**Computed density of states near the Fermi level and change in volume per atom of point defects in crystals that contain niobium**

For 19 point defects in crystals that contain niobium, the density of states near the Fermi level and change in volume per atom given here come from PBEsol calculations run in GPAW.

```
crystal,crystal structure,defect,DOS within 0.4 eV of the Fermi level (states/eV per atom),change in volume (%)
TaNbP2,P-6m2,"Mo-doped, cell of 36 atoms",0.22,-0.473
TiNbAlC,P-3m1,"Hf-doped, cell of 32 atoms",0.35,0.850
NbAl12,Im-3,"Zn-doped, cell of 26 atoms",0.49,-0.336
TaNbSi2,Pmm2,25% As,0.49,2.974
Ti2NbCo9,Cmmm,5.56% Ni,1.28,0.123
Ta2NbSi6,C222,4.17% Al,0.31,0.493
NbMo2,CdI2 type,"25% Sn, +2.4% biaxial strain in the (0001) plane",0.63,1.113
NbC,rock salt,"Sc-doped, cell of 32 atoms",0.35,0.349
TaNbB2,Amm2,25% Cl,0.42,9.295
Nb2W2Mo,Cm,25% Zr,0.69,1.861
NbS,WC type,25% Ta,0.58,-0.103
TiNbAl6,P4/mmm,"Cd-doped, cell of 32 atoms",0.37,1.276
NbSiC2,P6_3mc,"Al-doped, cell of 32 atoms",0.38,0.833
Nb3Ga,Pm-3n,"Cd-doped, cell of 32 atoms",1.23,0.898
TaNbAl6,C2/m,"Ge-doped, cell of 24 atoms",0.21,-0.211
Ti3Nb3Al2C4,P-3m1,16.7% In,0.31,0.867
NbMoGe4,Pmc2_1,6.25% Sn,0.38,1.702
TaNbCo4,F-43m,"Hf-doped, cell of 24 atoms",1.43,0.820
Nb3Ga2,P4/mbm,25% Si,0.39,-1.278
```

Among these crystals, the highest density of states near the Fermi level belongs to Hf-doped TaNbCo4 and the lowest density of states near the Fermi level to Ge-doped TaNbAl6. The table gives no sign of a systematic relation between change in volume per atom and density of states near the Fermi level. The change in volume per atom barely separates Al-doped NbSiC2 (0.833 %) from Hf-doped TaNbCo4 (0.820 %). The density of states near the Fermi level does: 0.38 states/eV per atom against 1.43 states/eV per atom.